# Films that contain oxygen compared by minimum direct gap, ionisation energy and electron affinity

The values in the following table, the minimum direct gap, ionisation energy and electron affinity of 9 films that contain oxygen, were obtained from PBEsol calculations in Quantum ESPRESSO. The geometries were taken from an earlier relaxation with PBE, a method different from the one used here.

```
crystal,crystal structure,film,minimum direct gap (eV),ionisation energy (eV),electron affinity (eV)
TiGeO4(100),Cmmm,16.2 Å,1.2,7.5,6.4
SiGeO4(010),P2_1/c,8.7 Å,2.7,8.4,5.6
TiO2(100),rutile,13.9 Å,2.2,7.6,5.4
Si3GeO8(100),Cmmm,9.1 Å,2.9,7.8,4.9
Nb2O5(100),C2/m,19.4 Å,2.0,5.9,4.5
ZrTiO4(100),I-4m2,7.8 Å,3.2,6.9,3.9
ZrHfTi2O8(100),I-4m2,3.4 Å,3.3,7.1,3.8
HfO2(100),P4_2/nmc,10.8 Å,3.9,5.9,2.0
MgHf2O5(001),Cmcm,15.7 Å,3.8,5.5,1.9
```

The highest ionisation energy belongs to SiGeO4(010) (8.4 eV) and the lowest to MgHf2O5(001) (5.5 eV). The ionisation energy and the electron affinity largely go together: a higher ionisation energy usually comes with a larger electron affinity. Si3GeO8(100) and TiGeO4(100) provide a counterexample. The ionisation energy of Si3GeO8(100) is higher (7.8 eV against 7.5 eV), but the electron affinity of Si3GeO8(100) is smaller (4.9 eV against 6.4 eV).